The table lists density, volume per atom and formation energy for 12 crystals of four elements, all calculated with MACE-MPA-0 in MACE.

```
crystal              density (g/cm³)  volume per atom (Å³)  formation energy (eV/atom)
TiIrRuGe (P4mm)                 11.9                 14.41                     −0.5446
CoAuSiGe (Pmn2_1)                9.8                 15.03                     −0.0424
BaSrBi2O6 (Cm)                   7.4                 16.69                     −1.9783
Zr4TiSn3O16 (Pmm2)               5.6                 12.77                     −2.7967
Mg3Zn4CdO8 (Pm)                  4.6                 12.85                     −1.9416
Al2In2As3P (Fmm2)                4.4                 25.53                     −0.3693
Na2LiTlTe3 (P4/mmm)              4.3                 34.98                     −0.5648
SrAl2GaAs (P3m1)                 4.0                 23.88                     −0.4081
HfSiSnO6 (P222_1)                3.8                 20.25                     −2.5985
Li3TaTe2Se2 (Cc)                 3.8                 34.01                     −0.8854
HfGeSn2O8 (P-4m2)                3.1                 27.70                     −1.9762
K3NaBr2O (I4mm)                  2.5                 30.53                     −1.5376
```

Of all entries, CoAuSiGe shows the highest formation energy (−0.0424 eV/atom) and Zr4TiSn3O16 the lowest (−2.7967 eV/atom). In this table the volume per atom and the formation energy show no clear relation. For the 6 entries that contain oxygen, the mean formation energy comes to −2.1381 eV/atom, against −0.4691 eV/atom for the others.